For 6 crystals that contain phosphorus, the minimum direct gap, density and volume per atom were calculated with PBE+D2, using Quantum ESPRESSO, and the results are collected in the table.

```
crystal	structure	minimum direct gap (eV)	density (g/cm³)	volume per atom (Å³)
BP	zinc blende	3.432	3.0	11.508
Al3As2P	P3m1	2.212	3.3	21.686
Al4As3P	P-43m	1.296	3.4	21.882
GaP	wurtzite	1.409	4.2	19.849
GaIn2AsP2	Imm2	0.685	5.0	23.916
Sr2InPO6	Fm-3m	1.262	5.9	11.657
```

In the density column, the top value is found for Sr2InPO6 and the bottom value for BP, 5.9 g/cm³ and 3.0 g/cm³ respectively. Crystals with a higher density tend to have a smaller minimum direct gap. GaP and Al4As3P go against this tendency: GaP has the higher density (4.2 g/cm³ against 3.4 g/cm³), yet its minimum direct gap is larger, 1.409 eV against 1.296 eV.